Results for films with (100) faces: band gap, surface energy and electron affinity

The table below lists band gap, surface energy and electron affinity for 17 films with (100) faces, all calculated with PBEsol in Quantum ESPRESSO.

```
crystal,crystal structure,film,band gap (eV),surface energy (J/m²),electron affinity (eV)
Sr2HfSnO6(100),I4/m,8.5 Å,2.53,1.30,3.5
CsHF2(100),I4/mcm,9.2 Å,6.35,0.17,1.1
Li2SnO3(100),Cmc2_1,15.1 Å,2.24,0.59,4.0
PbClF(100),P4/nmm,10.2 Å,3.44,0.35,2.9
GaCu2BS4(100),I-4,12.7 Å,1.16,1.11,4.3
AlGaInAs3(100),Imm2,10.3 Å,0.61,0.67,4.3
ZnCd4Se3S2(100),Imm2,6.2 Å,1.65,0.41,4.1
ZnCd2SeS2(100),Imm2,4.1 Å,2.16,0.34,3.7
Zn5Te2Se3(100),Imm2,6.2 Å,1.73,0.39,3.7
In5Sb2As3(100),I-4m2,8.9 Å,0.61,0.48,4.0
CsTlP2S6(100),Imm2,10.6 Å,1.63,0.10,4.1
CuAgS(100),Cmcm,5.9 Å,1.62,0.39,3.8
Be2Cd3TeS4(100),I-4m2,3.9 Å,1.29,0.30,3.1
LaClO(100),P4/nmm,6.1 Å,3.89,0.80,1.5
Sr2CN2Cl2(100),C2/m,14.3 Å,3.50,0.73,1.2
GaIn2As3(100),Imm2,8.4 Å,0.93,0.56,4.0
In5As2P3(100),I-4m2,8.4 Å,1.03,0.62,4.0
```

For PbClF(100) the band gap is 3.44 eV, for Sr2CN2Cl2(100) it is 3.50 eV, which is nearly the same. The electron affinity, however, is 2.9 eV for PbClF(100) and 1.2 eV for Sr2CN2Cl2(100). For most of these crystals, a larger band gap goes along with a smaller electron affinity. Look at Li2SnO3(100) and Be2Cd3TeS4(100) to see that the rule is not strict: Li2SnO3(100) has a larger band gap (2.24 eV against 1.29 eV), but a larger electron affinity (4.0 eV against 3.1 eV). A mean electron affinity of 1.9 eV holds for the 3 crystals that contain chlorine, while the rest average 3.7 eV.